# Crystals of four elements and their formation energy, volume per atom and density

We used VASP with PBE to calculate the formation energy, volume per atom and density of 12 crystals of four elements. The table shows the values. Mean atomic masses are taken from the formulas, not from the calculations.

| crystal | structure | formation energy (eV/atom) | volume per atom (Å³) | density (g/cm³) | mean atomic mass (u) |
|---|---|---|---|---|---|
| NbSnTe2Se2 | P2/m | -0.392 | 29.211 | 5.92 | 104.13 |
| Sr2AlIn3S8 | Pm | -1.137 | 26.178 | 3.64 | 57.37 |
| Hf2NbMoN4 | P3m1 | -0.996 | 11.282 | 11.07 | 75.23 |
| CsRbSnI6 | F-43m | -1.023 | 47.556 | 4.26 | 122.05 |
| ZrGeSnC | Pmm2 | 0.297 | 21.550 | 5.67 | 73.64 |
| Al2Ga4Sb3P3 | Cm | -0.257 | 25.122 | 4.36 | 65.92 |
| Li6WGeS8 | P-42m | -0.905 | 27.399 | 2.10 | 34.66 |
| GaIn5As4N2 | P1 | -0.075 | 23.252 | 5.78 | 80.96 |
| HfTaNb2C4 | Cmmm | -0.743 | 11.534 | 10.68 | 74.16 |
| Ba2Mg3Hf2Co2 | P2/m | 0.139 | 25.189 | 6.02 | 91.38 |
| ZrTaNbN3 | C2/c | -1.235 | 11.252 | 10.01 | 67.85 |
| Ga3In2As3P2 | Imm2 | -0.293 | 24.779 | 4.86 | 72.55 |

Where the density is higher, the volume per atom is usually smaller. The tendency does not hold for NbSnTe2Se2 and Al2Ga4Sb3P3. Although the density of NbSnTe2Se2 is higher (5.92 g/cm³ against 4.36 g/cm³), its volume per atom is larger (29.211 Å³ against 25.122 Å³). The atoms of NbSnTe2Se2 are heavier on average than those of Al2Ga4Sb3P3 (104.13 u and 65.92 u). This explains why NbSnTe2Se2 is the denser crystal even though it has the larger volume per atom. Averaged over the 3 crystals that contain tin, the volume per atom is 32.772 Å³. The other crystals average 20.665 Å³. Of all entries, CsRbSnI6 has the largest volume per atom (47.556 Å³). ZrTaNbN3 has the smallest (11.252 Å³). Whether every crystal here can be made is not shown by calculations of this kind. Some of them exist only on paper.